### Data on elastic constant C11, density, Young's modulus and bulk modulus for crystals that contain arsenic

Using MACE at the MACE-MPA-0 level, we calculated the elastic constant C11, density, Young's modulus and bulk modulus of 10 crystals that contain arsenic. The table summarizes the results.

```
crystal       structure  C11 (GPa)  density (g/cm³)  Young's modulus (GPa)  bulk modulus (GPa)
Na3AsH6O7            R3       65.4            2.555                     54                  41
SrZn2SbAs          P3m1       83.5            5.413                     49                  48
Ga3In4As5P2         R3m       92.8            4.963                     64                  55
AlTlAsP            P3m1       98.7            5.482                     62                  64
Al8Sb4As3P          R3m      104.4            3.837                     74                  63
Cu2SiGeAs2S2        R3m      105.7            4.573                     72                  64
Al3B2Sb2As3         R3m      117.5            4.394                     83                  78
CrFeAs           P4/nmm      184.9            7.731                    138                 144
Al2Ga2AsN3          R3m      207.0            4.801                    144                 131
FeNi2AsO6            R3      348.6            5.702                    237                 211
```

Crystals with a higher elastic constant C11 tend to have a higher bulk modulus as well. The trend does not hold for Al8Sb4As3P and AlTlAsP. Although the elastic constant C11 of Al8Sb4As3P is higher (104.4 GPa versus 98.7 GPa), its bulk modulus, 63 GPa, is lower than that of AlTlAsP, 64 GPa. The highest bulk modulus belongs to FeNi2AsO6 (211 GPa), the lowest to Na3AsH6O7 (41 GPa).

Calculations of this kind do not establish whether all of these crystals can be synthesised, and some exist only on paper.